Computed work function and surface energy of films with (100) faces

For 13 films with (100) faces, I calculated the work function and surface energy with PBE, using GPAW 26.7.0. The values are collected below.

| crystal | crystal structure | film | work function (eV) | surface energy (J/m²) |
|---|---|---|---|---|
| BaS2(100) | Cmmm | 10.8 Å | 3.29 | 0.85 |
| NiPdGe2(100) | Pmn2_1 | 5.3 Å | 4.40 | 1.10 |
| MoO2(100) | P4_2/mnm | 4.7 Å | 4.38 | 1.16 |
| Al5Ni(100) | Cmmm | 5.9 Å | 4.48 | 1.08 |
| PdSn(100) | Pnma | 6.2 Å | 4.21 | 1.03 |
| Fe2As(100) | P4/nmm | 9.2 Å | 4.57 | 1.30 |
| InSb(100) | I-4m2 | 17.9 Å | 4.12 | 0.34 |
| Ga3SbS4(100) | I4/mmm | 11.0 Å | 4.19 | 0.14 |
| TaTe4(100) | P4/mcc | 13.2 Å | 4.83 | 0.10 |
| TaMo(100) | Cmmm | 4.9 Å | 3.75 | 3.15 |
| CoNiSi(100) | Pmn2_1 | 5.5 Å | 4.88 | 2.25 |
| CoNiSi2(100) | Pmn2_1 | 4.8 Å | 4.81 | 1.96 |
| CuAg2Sn(100) | Pmmn | 7.1 Å | 4.42 | 0.66 |

Of the crystals listed, CoNiSi(100) has the largest work function, at 4.88 eV, while BaS2(100) has the smallest, at 3.29 eV. Within this table, knowing the surface energy of a crystal tells one little about its work function.